## Table of electron affinity, ionisation energy and minimum direct gap for films with (0001) faces

This table collects calculated values of electron affinity, ionisation energy and minimum direct gap for 6 films with (0001) faces. The calculations used SCAN as implemented in VASP 6.6.1. A separate relaxation with r2SCAN supplied the crystal structures.

```json
[
  {"crystal": "Na3Sb(0001)", "crystal structure": "P6_3/mmc", "film": "19.1 Å", "electron affinity (eV)": 1.93, "ionisation energy (eV)": 2.9, "minimum direct gap (eV)": 0.9},
  {"crystal": "ScInO3(0001)", "crystal structure": "R-3", "film": "19.1 Å", "electron affinity (eV)": 2.99, "ionisation energy (eV)": 6.4, "minimum direct gap (eV)": 3.4},
  {"crystal": "Ga2O3(0001)", "crystal structure": "R-3c", "film": "4.5 Å", "electron affinity (eV)": 3.57, "ionisation energy (eV)": 6.4, "minimum direct gap (eV)": 2.8},
  {"crystal": "B6P(0001)", "crystal structure": "R-3m", "film": "7.9 Å", "electron affinity (eV)": 4.20, "ionisation energy (eV)": 5.7, "minimum direct gap (eV)": 1.6},
  {"crystal": "Zr2HfS6(0001)", "crystal structure": "P-3m1", "film": "8.7 Å", "electron affinity (eV)": 4.73, "ionisation energy (eV)": 5.7, "minimum direct gap (eV)": 1.0},
  {"crystal": "GeO2(0001)", "crystal structure": "P3_221", "film": "7.6 Å", "electron affinity (eV)": 5.32, "ionisation energy (eV)": 8.6, "minimum direct gap (eV)": 3.3}
]
```

The ionisation energy and the minimum direct gap mostly rise together in this table. GeO2(0001) and ScInO3(0001) form an exception. The ionisation energy of GeO2(0001) (8.6 eV) is higher than that of ScInO3(0001) (6.4 eV). Even so, the minimum direct gap of GeO2(0001) (3.3 eV) is smaller than that of ScInO3(0001) (3.4 eV). The 3 crystals that contain oxygen have a mean minimum direct gap of 3.2 eV. The others average 1.2 eV.